The table below lists the distance to the site's neighbours, change in volume per atom and maximum gap near the Fermi level of 6 point defects in crystals that contain silicon, all calculated with PBE in VASP.

```
crystal  crystal structure                      defect  mean distance to neighbours (Å)  change in volume (%)  max. gap near the Fermi level (eV)
Si5GeN8               R-3m  Ce-doped, cell of 56 atoms                           2.1247                   3.6                               1.719
Al2SiO5               Pnnm  Zn-doped, cell of 32 atoms                           1.9664                   1.9                               4.383
SiO2                    C2                      25% Ag                           1.9866                  -3.3                               3.225
HfSiC2                P3m1                     5.56% P                           2.3695                   3.0                               0.727
Si                 diamond                    1.85% Al                           2.4278                   0.6                               0.519
SiSnC2              P6_3mc                      25% Bi                           2.5256                   7.2                               0.282
```

The largest maximum gap near the Fermi level in the table belongs to Zn-doped Al2SiO5 (4.383 eV), the smallest to SiSnC2 with 25% Bi (0.282 eV). Ranking the crystals by distance to the site's neighbours gives the ranking by maximum gap near the Fermi level turned upside down, entry for entry.